Listed below are 17 films with (10-10) faces with their ionisation energy, surface energy, band gap and electron affinity, calculated in VASP at the PBEsol level.

```
crystal         crystal structure    film  ionisation energy (eV)  surface energy (J/m²)  band gap (eV)  electron affinity (eV)
NaLi2H3(10-10)              P-3m1  13.1 Å                     4.1                   0.73          2.753                   1.309
BeO(10-10)               wurtzite   9.3 Å                     7.1                   1.52          5.734                   1.356
CaLiP(10-10)                P-62m  12.0 Å                     2.9                   1.08          0.982                   1.908
BaCl2(10-10)                P-62m   6.9 Å                     7.5                   0.31          5.237                   2.280
LuF3(10-10)                 P-3m1  10.1 Å                     8.6                   0.40          6.324                   2.295
AlN(10-10)               wurtzite   8.1 Å                     5.7                   2.31          2.579                   3.132
AlF3(10-10)                  R-3c   7.1 Å                     9.8                   0.98          6.021                   3.749
InP(10-10)               wurtzite   7.2 Å                     5.2                   0.58          1.186                   4.011
Zn2SeS(10-10)              P6_3mc  16.8 Å                     5.5                   0.51          1.499                   4.021
GaN(10-10)               wurtzite   8.3 Å                     5.7                   1.75          1.625                   4.123
HgTe(10-10)                P3_221   5.2 Å                     4.5                   0.40          0.330                   4.145
InAs(10-10)              wurtzite  11.1 Å                     4.9                   0.47          0.579                   4.292
AlInO3(10-10)            P6_3/mmc   8.5 Å                     5.8                   1.05          1.372                   4.396
CdTe(10-10)                P3_121   9.1 Å                     5.0                   0.40          0.594                   4.419
MgZn5O6(10-10)               P31m   9.7 Å                     6.3                   1.07          1.545                   4.740
HgS(10-10)                 P6_3mc  10.8 Å                     5.0                   0.34          0.000                   5.000
ZnSnF6(10-10)                 R-3   7.6 Å                     8.5                   0.67          2.120                   6.390
```

Crystals with a higher ionisation energy tend to have a larger band gap. The tendency does not hold for AlInO3(10-10) compared with NaLi2H3(10-10). Although the ionisation energy of AlInO3(10-10) is higher, at 5.8 eV against 4.1 eV, its band gap of 1.372 eV is smaller than the 2.753 eV of NaLi2H3(10-10).